## Elastic constant C44 and product of resistivity and mean free path of crystals that contain carbon

Table of elastic constant C44 and product of resistivity and mean free path, calculated with PBEsol in the unnamed code, covering 14 crystals that contain carbon.

| crystal | C44 (GPa) | resistivity × mean free path (×10⁻¹⁶ Ω m²) |
|---|---|---|
| VWC2 (P-3m1) | 268 | 7.845 |
| TaVC2 (R-3m) | 260 | 9.209 |
| VMoC2 (R-3m) | 240 | 6.001 |
| TaMoC2 (P-3m1) | 235 | 8.985 |
| TiMo2CN2 (P-6m2) | 233 | 18.371 |
| Ti2RuC2N (P-3m1) | 201 | 11.338 |
| TiTaNbC3 (I4mm) | 188 | 8.752 |
| Zr2HfCN2 (I4/mmm) | 156 | 9.846 |
| Nb2Si2CN (P4mm) | 132 | 10.109 |
| TaVCN (P-6m2) | 126 | 9.196 |
| Ta2VWC2 (P3m1) | 117 | 12.927 |
| TiWC (P3m1) | 103 | 43.780 |
| Zr2Mo2CN (I-4m2) | 81 | 13.142 |
| MoSiC2 (R3m) | 74 | 18.789 |

The elastic constant C44 broadly runs against the product of resistivity and mean free path: a larger product of resistivity and mean free path usually comes with a lower elastic constant C44. Against the trend, TiMo2CN2 has an elastic constant C44 of 233 GPa, higher than the 126 GPa of TaVCN, even though its product of resistivity and mean free path of 18.371 ×10⁻¹⁶ Ω m² is larger than the 9.196 ×10⁻¹⁶ Ω m² of TaVCN.

TaVC2 and TiTaNbC3 also go against the trend. TaVC2 has the larger product of resistivity and mean free path (9.209 ×10⁻¹⁶ Ω m² against 8.752 ×10⁻¹⁶ Ω m²), yet its elastic constant C44 is higher (260 GPa against 188 GPa). For TaVC2 and TaVCN the product of resistivity and mean free path is almost equal (9.209 ×10⁻¹⁶ Ω m², 9.196 ×10⁻¹⁶ Ω m²), while the elastic constant C44 is 260 GPa for the first and 126 GPa for the second. Of all entries, VWC2 shows the highest elastic constant C44 (268 GPa) and MoSiC2 the lowest (74 GPa).